Crystals that contain gallium: volume per atom and density

Here are 11 crystals that contain gallium together with their volume per atom and density. These values are calculated, not measured: the method is PBE, and the program is the unnamed code. Unlike the other columns, the mean atomic mass was not calculated with the method above but worked out from the formula.

\begin{tabular}{lrrrr}
\hline
crystal & structure & mean atomic mass (u) & volume per atom (Å³) & density (g/cm³) \\
\hline
InGaZnO4 & R3m & 45 & 12.1 & 6.14 \\
Ga2F & R-3m & 53 & 15.7 & 5.58 \\
Ga3F2 & P-3m1 & 49 & 16.2 & 5.05 \\
Ga2Si & P6/mmm & 56 & 17.8 & 5.20 \\
Al2Ga & P6/mmm & 41 & 18.3 & 3.74 \\
Sc2Ga5As & P4/nmm & 64 & 18.4 & 5.78 \\
Ga2SeS2 & P4/mmm & 57 & 27.4 & 3.43 \\
GaSb2 & rutile & 104 & 29.6 & 5.87 \\
GaBi2Sb3S & P3m1 & 126 & 30.5 & 6.89 \\
GaSb2 & Pn-3m & 104 & 35.1 & 4.93 \\
Ga2Cd3O & P4/mmm & 82 & 35.4 & 3.85 \\
\hline
\end{tabular}

Now compare mean atomic mass with volume per atom. On the whole, the crystals with a higher mean atomic mass are also the ones whose volume per atom is larger. Compare Ga2F and Al2Ga. Ga2F has the higher mean atomic mass, 53 u against 41 u. But its volume per atom, 15.7 Å³, is smaller than the 18.3 Å³ of Al2Ga. The mean volume per atom is 31.7 Å³ for the 3 crystals that contain antimony and 20.2 Å³ for those that do not.